Computed ionisation energy, surface energy and minimum direct gap of films that contain indium

For 7 films that contain indium, the ionisation energy, surface energy and minimum direct gap given here come from PBEsol calculations run in SIESTA 5.4.2.

<table>
<tr><th>crystal</th><th>crystal structure</th><th>film</th><th>ionisation energy (eV)</th><th>surface energy (J/m²)</th><th>minimum direct gap (eV)</th></tr>
<tr><td>InAs(110)</td><td>zinc blende</td><td>8.6 Å</td><td>4.878</td><td>0.572</td><td>0.987</td></tr>
<tr><td>Na2In3AgS6(010)</td><td>C2/m</td><td>11.3 Å</td><td>5.231</td><td>0.629</td><td>2.102</td></tr>
<tr><td>InP(110)</td><td>zinc blende</td><td>12.5 Å</td><td>5.131</td><td>0.705</td><td>1.229</td></tr>
<tr><td>AlIn2P3(010)</td><td>Imm2</td><td>6.1 Å</td><td>5.115</td><td>0.813</td><td>0.876</td></tr>
<tr><td>InN(11-20)</td><td>wurtzite</td><td>3.6 Å</td><td>5.518</td><td>1.234</td><td>1.536</td></tr>
<tr><td>ScZnInO4(11-20)</td><td>R3m</td><td>8.5 Å</td><td>5.301</td><td>1.249</td><td>1.940</td></tr>
<tr><td>AlInO3(11-20)</td><td>R3c</td><td>5.2 Å</td><td>6.454</td><td>1.395</td><td>1.651</td></tr>
</table>

Among these crystals, the highest ionisation energy belongs to AlInO3(11-20) and the lowest ionisation energy to InAs(110). In general, the surface energy is higher where the ionisation energy is higher. Na2In3AgS6(010) and AlIn2P3(010) go against this tendency: Na2In3AgS6(010) has the higher ionisation energy (5.231 eV against 5.115 eV), yet its surface energy is lower (0.629 J/m² against 0.813 J/m²).